# Crystals that contain lanthanum: minimum direct gap and volume per atom

Calculated values (mBEEF, VASP) of the minimum direct gap and volume per atom for 13 crystals that contain lanthanum follow. Unlike the other columns, the mean atomic mass needs no calculation beyond the formula.

<table>
<tr><th>crystal</th><th>minimum direct gap (eV)</th><th>mean atomic mass (u)</th><th>volume per atom (Å³)</th></tr>
<tr><td>LaYAl2O6 (P4/mmm)</td><td>4.2</td><td>38</td><td>10.409</td></tr>
<tr><td>LaYSc2O6 (P4/mmm)</td><td>3.1</td><td>41</td><td>13.126</td></tr>
<tr><td>LaVO4 (I4_1/amd)</td><td>3.5</td><td>42</td><td>15.225</td></tr>
<tr><td>LaGaO3 (cubic perovskite)</td><td>4.3</td><td>51</td><td>11.618</td></tr>
<tr><td>LaYIn2O6 (P4/mmm)</td><td>2.0</td><td>55</td><td>13.964</td></tr>
<tr><td>La2MgHfO6 (R3)</td><td>5.0</td><td>58</td><td>13.024</td></tr>
<tr><td>LaSO (Cmce)</td><td>2.6</td><td>62</td><td>19.566</td></tr>
<tr><td>La2O3 (P-3m1)</td><td>4.6</td><td>65</td><td>16.374</td></tr>
<tr><td>LaLu2YO6 (P4/mmm)</td><td>1.6</td><td>67</td><td>14.832</td></tr>
<tr><td>LaScSe3 (Pnma)</td><td>1.8</td><td>84</td><td>26.318</td></tr>
<tr><td>LaYSe3 (Pnma)</td><td>2.4</td><td>93</td><td>28.978</td></tr>
<tr><td>LaInSe3 (Pnma)</td><td>1.3</td><td>98</td><td>27.148</td></tr>
<tr><td>LaLuSe3 (Pnma)</td><td>2.3</td><td>110</td><td>27.601</td></tr>
</table>

Of all entries, LaYSe3 has the largest volume per atom, at 28.978 Å³, and LaYAl2O6 the smallest, at 10.409 Å³. Crystals with a larger volume per atom mostly have a higher mean atomic mass as well.

Compare LaVO4 with La2MgHfO6: volume per atom 15.225 Å³ against 13.024 Å³, mean atomic mass 42 u against 58 u. The volume per atom of LaVO4 is larger, yet its mean atomic mass is lower. One more exception: for LaYSc2O6 the volume per atom is larger than for LaGaO3, 13.126 Å³ compared with 11.618 Å³, but the mean atomic mass is lower, 41 u compared with 51 u. For the 4 crystals that contain selenium, the mean volume per atom is 27.511 Å³, against 14.238 Å³ for the others.